Below are the calculated volume per atom and effective electron mass of 10 crystals of three elements. All values come from LDA calculations in GPAW.

```
crystal	volume per atom (Å³)	electron mass (mₑ)
Zn5CdTe6 (C222)	24.84	0.056
Ga2AsP (Cm)	21.16	0.068
GaInS2 (P-6m2)	22.74	0.146
NaLi2P (Heusler)	14.35	0.304
SiSnC2 (P-6m2)	16.19	0.305
GaAlP2 (R3m)	20.33	0.330
Si3SnO8 (Pmmm)	8.79	0.376
IrPS (Pmn2_1)	15.11	0.424
RbMnF3 (cubic perovskite)	14.18	0.455
TiCoAs (half-Heusler)	13.82	0.985
```

Of the crystals listed, Zn5CdTe6 has the largest volume per atom (24.84 Å³) and Si3SnO8 the smallest (8.79 Å³). In general, the volume per atom is smaller where the effective electron mass is larger. The tendency fails for GaAlP2 and NaLi2P. Although GaAlP2 has the larger effective electron mass, 0.330 mₑ against 0.304 mₑ, its volume per atom of 20.33 Å³ is larger than the 14.35 Å³ of NaLi2P. Of the crystals in the table, 3 contain gallium. Their mean volume per atom is 21.41 Å³, while the others average 15.33 Å³.